# Crystals of space group P6_422 that contain silicon compared by lattice parameter c and density

For each of 6 crystals of space group P6_422 that contain silicon the table gives lattice parameter c and density from PBE calculations run in the unnamed code.

```
crystal	c (Å)	density (g/cm³)
WSi2	6.6457	9.76
NbSi2	6.6112	5.60
TaSi2	6.5942	8.95
HfSi2	6.8620	8.00
VSi2	6.3632	4.64
SiO2	5.5853	2.37
```

WSi2 has the highest density in the table (9.76 g/cm³), and SiO2 has the lowest density (2.37 g/cm³). A higher density generally goes with a larger lattice parameter c here, though not in every case. The tendency fails for WSi2 compared with HfSi2. Its density is higher (9.76 g/cm³ against 8.00 g/cm³), but its lattice parameter c is smaller (6.6457 Å against 6.8620 Å). The series VSi2 4.64 g/cm³, NbSi2 5.60 g/cm³, TaSi2 8.95 g/cm³ shows the density increasing steadily as the changing element moves down its group.